Calculated density and mean nearest-neighbour distance of crystals of space group Imm2

For 18 crystals of space group Imm2, I calculated the density and mean nearest-neighbour distance with PET-OMAD-S as implemented in UPET. The results are collected in the following table. Unlike the other columns, the mean atomic mass was not calculated but obtained from the formula.

| crystal | density (g/cm³) | mean nearest-neighbour distance (Å) | mean atomic mass (u) |
|---|---|---|---|
| MgZnHg3Te5 | 6.7 | 2.7588 | 132.9 |
| InSb2AsTe4Se2 | 6.7 | 2.9101 | 110.2 |
| NbSbAs2I2 | 5.7 | 2.6925 | 103.1 |
| W4Si3Ge5 | 11.4 | 2.6298 | 98.6 |
| TaWN2 | 15.7 | 2.1896 | 98.2 |
| GeSn | 5.6 | 2.6070 | 95.7 |
| TaNbAsP | 9.6 | 2.5360 | 94.9 |
| AlIn2Sb2N | 5.8 | 2.4191 | 85.7 |
| Si2Ge4Sn3C | 5.3 | 2.2864 | 71.5 |
| VWN2 | 11.8 | 2.1140 | 65.7 |
| Al2Ga3As5 | 4.6 | 2.4548 | 63.8 |
| Ti3Nb | 5.8 | 2.7087 | 59.1 |
| ScZr3Si4 | 5.2 | 2.5800 | 53.9 |
| LiInCuS3 | 4.2 | 2.3546 | 46.9 |
| Si2GeSnC2 | 5.0 | 2.0493 | 45.3 |
| AlGa2P3 | 3.5 | 2.3572 | 43.2 |
| Al2AsP | 3.9 | 2.5627 | 40.0 |
| ScAlGaN3 | 5.2 | 2.0687 | 30.6 |

- The density ranges from 3.5 g/cm³ for AlGa2P3 to 15.7 g/cm³ for TaWN2.
- There is a general tendency for the density to be higher when the mean atomic mass is higher.
- For NbSbAs2I2 and VWN2, the trend is reversed: NbSbAs2I2 has the higher mean atomic mass of the two (103.1 u and 65.7 u), but the density of NbSbAs2I2 (5.7 g/cm³) is lower than that of VWN2 (11.8 g/cm³).
- Even with heavier atoms, NbSbAs2I2 is less dense than VWN2. The reason is the volume per atom, which is 30.0 Å³ for NbSbAs2I2 and 9.3 Å³ for VWN2.
- The comparison of MgZnHg3Te5 with TaWN2 gives another exception. The mean atomic mass of MgZnHg3Te5, 132.9 u, is higher than the 98.2 u of TaWN2, whereas the density of MgZnHg3Te5, 6.7 g/cm³, is lower than the 15.7 g/cm³ of TaWN2.
- Density is the mean atomic mass divided by the volume per atom. The volume per atom is 33.0 Å³ for MgZnHg3Te5 and 10.4 Å³ for TaWN2, so MgZnHg3Te5 ends up less dense even though its atoms are heavier.
- Separating the 3 crystals that contain tungsten from the rest gives mean densities of 13.0 g/cm³ and 5.5 g/cm³, respectively.